The values in the following table are density of states near the Fermi level and maximum atomic spin moment for 7 point defects in crystals that contain nickel, all computed with BEEF-vdW in VASP. The structures used here come from earlier relaxations with r2SCAN.

```
crystal      crystal structure                                                 defect  DOS within 0.4 eV of the Fermi level (states/eV per atom)  max. spin moment of an atom (μB)
MnNi3               Cu3Au type                             Pt-doped, cell of 32 atoms                                                        1.1                               3.3
FeNiPt2                 P4/mmm                             Cu-doped, cell of 32 atoms                                                        0.9                               3.1
FeNi3               Cu3Au type                             Al-doped, cell of 32 atoms                                                        0.9                               2.9
CoNi9Pd2                P4/mmm                           Pd vacancy, cell of 47 atoms                                                        1.4                               1.8
Ni3Pt               Cu3Au type                             Au-doped, cell of 32 atoms                                                        1.5                               0.7
Ni8Ge                   I4/mmm  Ni vacancy (next to 2 Ge and 10 Ni), cell of 26 atoms                                                        1.4                               0.4
Al6Co3NiRu2               Pmmm                       C interstitial, cell of 25 atoms                                                        0.4                               0.4
```

Density of states near the Fermi level and maximum atomic spin moment do not appear to be connected in any clear way here.